Band gaps computed for crystals that contain aluminium

Table 1 gives calculated values of band gaps for 12 crystals that contain aluminium. The calculations used GLLB-SC and were run in GPAW 26.7.0. The geometries used here come from an earlier relaxation with PBEsol. Mean atomic masses are fixed by the composition. They do not depend on the calculations.

```
crystal             band gap (eV)  mean atomic mass (u)
Al8C4S3O (R3m)               1.54                 23.50
LiAlO2 (P4_12_12)            8.33                 16.48
MgAl2O4 (spinel)             8.94                 20.32
AlBAs2 (P3m1)                0.61                 46.91
Al2AsP (R3m)                 2.43                 39.96
KAlTe2 (I4/mcm)              3.17                 80.32
SrZrAl2O6 (P4/mmm)           4.05                 32.88
Al2GaInN4 (P4/mmm)           2.38                 36.82
AlBN2 (R3m)                  5.44                 16.45
GaAlN2 (Pm)                  3.52                 31.18
AlCuO2 (R-3m)                3.40                 30.63
GaAlP2 (Cm)                  2.71                 39.66
```

The band gap ranges from 0.61 eV for AlBAs2 to 8.94 eV for MgAl2O4. Crystals with a larger band gap tend to have a lower mean atomic mass. A counterexample is found in KAlTe2 and Al8C4S3O. With 3.17 eV against 1.54 eV, KAlTe2 has the larger band gap. With 80.32 u against 23.50 u, its mean atomic mass is still higher than that of Al8C4S3O. Averaged over the 5 crystals that contain oxygen, the band gap is 5.25 eV. For the rest of the table the mean is 2.89 eV.

Not every crystal considered here is known to be producible. Calculations of this type cannot decide that question, and some of the crystals exist only in theory.